## Calculated substitution energy, change in volume per atom and distance to the site's neighbours of indium-doped crystals

For each of 15 indium-doped crystals, substitution energy, change in volume per atom and distance to the site's neighbours are given. These were obtained with PBE, run in the unnamed plane-wave code.

| crystal | crystal structure | defect | substitution energy (eV) | change in volume (%) | mean distance to neighbours (Å) |
|---|---|---|---|---|---|
| HfGe2Sn | R3m | In-doped, cell of 28 atoms | -0.21 | -0.06 | 2.72 |
| AuIrMo6 | Pm-3 | In-doped, cell of 32 atoms | 0.09 | 0.35 | 2.84 |
| SnPb2Se3 | P-3m1 | In-doped, cell of 24 atoms | 0.24 | -0.56 | 3.00 |
| ScAl | CsCl type | In-doped, cell of 32 atoms | 0.24 | 1.19 | 2.98 |
| SiGe4Sn3 | Cm | In-doped, cell of 32 atoms | 0.31 | -0.26 | 2.67 |
| Ga6Sb2AsP3 | C2 | In-doped, cell of 36 atoms | 0.40 | 1.24 | 2.67 |
| Al3Ga2 | C2/m | In-doped, cell of 30 atoms | 0.48 | 1.89 | 3.00 |
| SiGe3 | P2/m | In-doped, cell of 32 atoms | 0.80 | 1.34 | 2.59 |
| CdSO4 | Pmn2_1 | In-doped, cell of 24 atoms | 0.83 | 2.67 | 2.46 |
| MgMnTe2 | P-4m2 | In-doped, cell of 32 atoms | 1.55 | 0.96 | 2.97 |
| Cs2SnCl6 | Fm-3m | In-doped, cell of 36 atoms | 1.56 | -0.25 | 2.55 |
| WSi2 | P6_222 | In-doped, cell of 27 atoms | 2.04 | 2.62 | 2.73 |
| NiPdSi2 | P2_1/m | In-doped, cell of 32 atoms | 2.94 | 2.72 | 2.75 |
| Mg3Zn2O5 | R-3m | In-doped, cell of 40 atoms | 4.70 | 3.65 | 2.21 |
| Si2GeO6 | C2 | In-doped, cell of 36 atoms | 6.98 | 4.03 | 2.03 |

Where the change in volume per atom is larger, the substitution energy is usually higher as well. Against this trend, the substitution energy of In-doped Ga6Sb2AsP3 (0.40 eV) is lower than that of In-doped Cs2SnCl6 (1.56 eV), even though the change in volume per atom of In-doped Ga6Sb2AsP3 (1.24 %) is larger than that of In-doped Cs2SnCl6 (-0.25 %). At 6.98 eV, the substitution energy of In-doped Si2GeO6 is the highest in the table. The lowest is that of In-doped HfGe2Sn, at -0.21 eV. All defects are taken as neutral, with energies referred to exchange of atoms with the pure elements.